Each row of the table is one of 15 crystals that contain cobalt. The columns give the density of states near the Fermi level and degree of spin polarisation near the Fermi level. These are results of PBE calculations in FLEUR MaX-R8.1. The atomic positions and cells had already been relaxed with PBEsol.

```
crystal     structure  DOS within 0.2 eV of the Fermi level (states/eV per atom)  degree of spin polarisation (%)
MnCo3      Cu3Au type                                                      1.364                             36.8
GaCoRe2       Heusler                                                      1.333                             48.1
Co3Sn2           R-3m                                                      1.112                             48.8
FeCo3          P4/mmm                                                      1.045                             59.1
Fe2CoNi          Pmmm                                                      1.042                             41.2
Co3Pd            Pmmm                                                      1.014                             72.7
Co5Ni4Ag         P3m1                                                      1.011                             68.7
AlCo2Ag3         P2/m                                                      0.991                             61.4
Co2NiPt        P4/mmm                                                      0.990                             63.7
FeCo3            P2/m                                                      0.987                             58.1
CaCoNiAs2       I-4m2                                                      0.737                             35.4
Fe2CoNi5         Pmmm                                                      0.622                             52.9
MnCoCu5Pd        Pmm2                                                      0.617                             33.0
CoNi2PtB2        Fmm2                                                      0.613                              8.0
Fe2CoNi5       P4/mmm                                                      0.598                             49.8
```

In this table the degree of spin polarisation near the Fermi level and the density of states near the Fermi level show no clear relation. The highest degree of spin polarisation near the Fermi level in the table belongs to Co3Pd, at 72.7 %. The lowest belongs to CoNi2PtB2, at 8.0 %.